For 11 crystals that contain hafnium, we calculated the density and mean nearest-neighbour distance with PBEsol, using VASP 6.6.1, and gathered the results in the table. Mean atomic masses need no calculations of this kind, since the formula fixes them. Calculations like these cannot tell us whether all of these crystals can actually be made, and some of them exist only on paper.

```
crystal,structure,density (g/cm³),mean nearest-neighbour distance (Å),mean atomic mass (u)
ZrHf3S8,I-42m,6.157,2.4903,73.60
ZrHfTi2O8,I-4,6.485,1.8941,41.12
HfTiN2,Pmmn,10.141,2.1491,63.59
HfTi2N3,C2/m,8.702,2.1108,52.71
Hf2Ta3C5,Cm,13.369,2.2205,95.99
HfRuSe4,P4/mmm,8.210,2.6591,99.24
ZrHf3Ti2C3N3,P31m,9.863,2.2032,66.71
CaMgHfGe2,Cmmm,6.385,2.7055,77.63
Hf3Ti2MoN6,Pm,10.739,2.1323,67.60
HfTi4N5,Immm,7.478,2.1116,44.00
HfCrC2,P4/mmm,10.057,2.1524,63.63
```

A higher mean atomic mass mostly comes with a larger mean nearest-neighbour distance. The trend does not hold for Hf3Ti2MoN6 and HfCrC2. With 67.60 u against 63.63 u, Hf3Ti2MoN6 is the one whose mean atomic mass is higher, but its mean nearest-neighbour distance is smaller (2.1323 Å against 2.1524 Å). No crystal in the table exceeds the mean nearest-neighbour distance of CaMgHfGe2, at 2.7055 Å, and none falls below that of ZrHfTi2O8, at 1.8941 Å.